The table below lists the formation energy, effective hole mass, elastic constant C33 and density of 12 crystals of space group P3m1. All values were calculated with PBE using GPAW.

```
crystal     formation energy (eV/atom)  hole mass (mₑ)  C33 (GPa)  density (g/cm³)
AlIn2As2P                        -0.32             0.1        116            4.590
Cd2SeS                           -0.64             0.2         81            5.035
Zn2CdTeSe2                       -0.58             0.2         90            5.330
Ga2BP3                           -0.17             0.2        225            3.722
Ga3As2P                          -0.36             0.1        140            4.686
Al2InAs3                         -0.38             0.1        122            4.288
Na3Li3Sb2                        -0.48             0.3         55            2.783
Al2InP3                          -0.48             0.3        148            3.204
Si3Ge                             0.03             0.2        191            3.065
MgCdTe2                          -0.67             0.3         58            4.631
Al3SbAsP                         -0.37             0.2        130            3.462
Na3Li3As2                        -0.50             0.3         66            2.357
```

- The elastic constant C33 of Ga2BP3, 225 GPa, is the highest in the table, while that of Na3Li3Sb2, 55 GPa, is the lowest.
- There is a tendency in the table for the formation energy to be higher where the elastic constant C33 is higher.
- An exception is Al2InP3. Its elastic constant C33 (148 GPa) is higher than that of AlIn2As2P (116 GPa), while its formation energy (-0.48 eV/atom) is lower than that of AlIn2As2P (-0.32 eV/atom).